Here are 12 single layers. We calculated their mean nearest-neighbour distance and band gap with PBE, using GPAW 26.7.0.

| crystal | mean nearest-neighbour distance (Å) | band gap (eV) |
|---|---|---|
| MnGa2S4 | 2.35 | 0.0 |
| NbS2 | 2.48 | 0.0 |
| MoSnSe2S2 | 2.50 | 0.0 |
| Hf2Pt2Te4SeS3 | 2.56 | 0.0 |
| Ta2PdTe3Se3 | 2.61 | 0.0 |
| Mo3Te4Se2 | 2.63 | 1.2 |
| In8Te3Se4S | 2.70 | 1.3 |
| ZrHf2TeSe5 | 2.70 | 0.2 |
| GeSnTe2 | 2.83 | 0.9 |
| Bi2I3Br2Cl | 2.92 | 2.7 |
| Bi4Te5S | 3.01 | 1.0 |
| Y2Te3 | 3.03 | 1.2 |

Put the band gap next to the mean nearest-neighbour distance. Mostly, when one goes up, so does the other. But look at In8Te3Se4S and Bi4Te5S. In8Te3Se4S has the larger band gap, 1.3 eV against 1.0 eV. Yet its mean nearest-neighbour distance is smaller: 2.70 Å against 3.01 Å. For the mean nearest-neighbour distance, the two ends are Y2Te3 at 3.03 Å and MnGa2S4 at 2.35 Å.